**Computed transverse speed of sound, elastic constant C44 and elastic constant C12 for a set of crystals with the zinc-blende structure**

This entry collects the transverse speed of sound, elastic constant C44 and elastic constant C12 of 7 crystals with the zinc-blende structure. The values are results of rSCAN calculations performed with GPAW 26.7.0. It should be understood that the mean atomic mass follows from the formula and is not a calculated result.

```
crystal  transverse speed of sound (km/s)  C44 (GPa)  mean atomic mass (u)  C12 (GPa)
InAs                                 2.29      38.73                    95       44.1
AlAs                                 3.49      58.16                    51       55.4
CuCl                                 1.42      12.49                    49       54.9
CuI                                  1.63      22.03                    95       37.1
AlSb                                 2.80      41.70                    74       40.4
GaP                                  3.72      71.48                    50       65.5
CuBr                                 1.46      16.62                    72       45.2
```

Of the crystals in the table, GaP has the highest transverse speed of sound, at 3.72 km/s, and CuCl the lowest, at 1.42 km/s. The sequence of the crystals by transverse speed of sound and their sequence by elastic constant C44 agree throughout. A steady rise in the transverse speed of sound is seen as one element moves down its group: CuCl 1.42 km/s, CuBr 1.46 km/s, CuI 1.63 km/s. Taking separately the 3 crystals that contain copper, one obtains a mean transverse speed of sound of 1.50 km/s. The remaining crystals give 3.08 km/s.